# Films that contain gallium: surface energy and mean nearest-neighbour distance

The table lists the surface energy and mean nearest-neighbour distance of 13 films that contain gallium, calculated with MACE-MPA-0 in MACE.

```
crystal           crystal structure    film  surface energy (J/m²)  mean nearest-neighbour distance (Å)
Ga2SbP(11-20)                  P3m1   4.1 Å                   0.37                                 2.41
GaIn2Sb3(010)                  Imm2   6.9 Å                   0.40                                 2.75
GaInAs2(11-20)                 P3m1   8.4 Å                   0.41                                 2.52
AlGaInAs3(10-10)             P6_3mc   7.1 Å                   0.47                                 2.50
Ga4InAs5(11-20)                 R3m   6.2 Å                   0.53                                 2.48
GaAlAs2(11-20)                  R3m  12.2 Å                   0.62                                 2.46
Ga2AsP(11-20)                   R3m   5.9 Å                   0.64                                 2.37
Al2GaAs3(010)                  Imm2  12.2 Å                   0.66                                 2.46
Al2Ga2AsP3(010)                  Cm   5.9 Å                   0.67                                 2.35
Ga5AsP4(100)                   Imm2   5.9 Å                   0.71                                 2.35
Ga3Fe(001)                 P4_2/mnm   6.5 Å                   1.26                                 2.41
TiMnGa2(110)                   Pmmm   6.6 Å                   1.28                                 2.66
MnGaFePt(110)                 F-43m   4.2 Å                   1.46                                 2.61
```

No clear link between surface energy and mean nearest-neighbour distance appears in these data.